## Calculated maximum shift of a host atom and defect formation energy of sulfur interstitials in crystals that contain sulfur

The following maximum shift of a host atom and defect formation energy of 10 sulfur interstitials in crystals that contain sulfur come from calculations I ran in the unnamed code with PBE.

```json
[
  {"crystal": "LaMo6S8", "crystal structure": "R-3", "defect": "S interstitial, cell of 31 atoms", "max. shift of a host atom (Å)": 0.665, "defect formation energy (eV)": 1.9},
  {"crystal": "Mg2Cd4TeS5", "crystal structure": "P3m1", "defect": "S interstitial, cell of 49 atoms", "max. shift of a host atom (Å)": 0.712, "defect formation energy (eV)": 1.3},
  {"crystal": "ZnCd2Se2S", "crystal structure": "I-4m2", "defect": "S interstitial, cell of 31 atoms", "max. shift of a host atom (Å)": 1.205, "defect formation energy (eV)": 1.4},
  {"crystal": "CdS", "crystal structure": "I-4m2", "defect": "S interstitial, +2% biaxial strain in the (001) plane, cell of 33 atoms", "max. shift of a host atom (Å)": 1.093, "defect formation energy (eV)": 2.7},
  {"crystal": "PbS", "crystal structure": "rock salt", "defect": "S interstitial, cell of 33 atoms", "max. shift of a host atom (Å)": 0.998, "defect formation energy (eV)": 2.9},
  {"crystal": "Cd3Hg2SeS4", "crystal structure": "R3m", "defect": "S interstitial, cell of 31 atoms", "max. shift of a host atom (Å)": 1.529, "defect formation energy (eV)": 1.4},
  {"crystal": "Cd4SeS3", "crystal structure": "P3m1", "defect": "S interstitial, cell of 33 atoms", "max. shift of a host atom (Å)": 1.161, "defect formation energy (eV)": 1.5},
  {"crystal": "GaInS3", "crystal structure": "R3c", "defect": "S interstitial, cell of 31 atoms", "max. shift of a host atom (Å)": 0.645, "defect formation energy (eV)": 1.1},
  {"crystal": "MnS", "crystal structure": "I-4m2", "defect": "S interstitial, cell of 33 atoms", "max. shift of a host atom (Å)": 0.458, "defect formation energy (eV)": 2.8},
  {"crystal": "Cd4Hg2Se5S", "crystal structure": "Cm", "defect": "S interstitial, cell of 37 atoms", "max. shift of a host atom (Å)": 1.258, "defect formation energy (eV)": 1.3}
]
```

Sorting by maximum shift of a host atom does not bring the defect formation energy into any clear order. The S interstitial in PbS has the highest defect formation energy in the table, at 2.9 eV, and the S interstitial in GaInS3 the lowest, at 1.1 eV.